Values of maximum atomic spin moment, degree of spin polarisation near the Fermi level and density of states near the Fermi level for crystals of space group P-6m2

The following 14 crystals of space group P-6m2 are shown with maximum atomic spin moment, degree of spin polarisation near the Fermi level and density of states near the Fermi level. The calculations used PBE and were run in GPAW. The mean atomic mass is fixed by the formula. It is not an output of the calculations.

```
crystal	mean atomic mass (u)	max. spin moment of an atom (μB)	degree of spin polarisation (%)	DOS within 0.2 eV of the Fermi level (states/eV per atom)
Fe2BiP	88	1.13	66.7	1.2
YCo4Ni	64	1.56	75.2	1.4
Cr3Fe3Bi2	93	2.36	11.2	1.0
Co2PdPtGe2	94	1.31	42.1	0.7
Cr2BiP	86	2.70	3.8	0.5
VIn2CS	65	0.79	51.1	0.6
Mn6GaSn	65	1.74	22.6	1.2
Mn6AlSn	59	1.82	8.2	1.2
Mn2PbSb	110	3.22	8.7	0.5
Fe3Mo3Sn2	87	2.32	9.7	0.5
Cr3Fe3Ge2	59	1.89	6.8	0.9
Co4GePb	86	1.22	57.0	1.6
CoNiPd	75	1.97	77.8	1.3
Mn6InSn	70	1.73	10.8	1.1
```

The degree of spin polarisation near the Fermi level ranges from 3.8 % for Cr2BiP to 77.8 % for CoNiPd. Where the density of states near the Fermi level is higher, the degree of spin polarisation near the Fermi level is mostly higher as well. Compare Mn6AlSn and VIn2CS. The density of states near the Fermi level is higher for Mn6AlSn (1.2 states/eV per atom) than for VIn2CS (0.6 states/eV per atom). The degree of spin polarisation near the Fermi level is lower for Mn6AlSn (8.2 %) than for VIn2CS (51.1 %). The series Mn6AlSn 8.2 %, Mn6GaSn 22.6 %, Mn6InSn 10.8 % changes one element down a group. The degree of spin polarisation near the Fermi level neither rises nor falls all the way.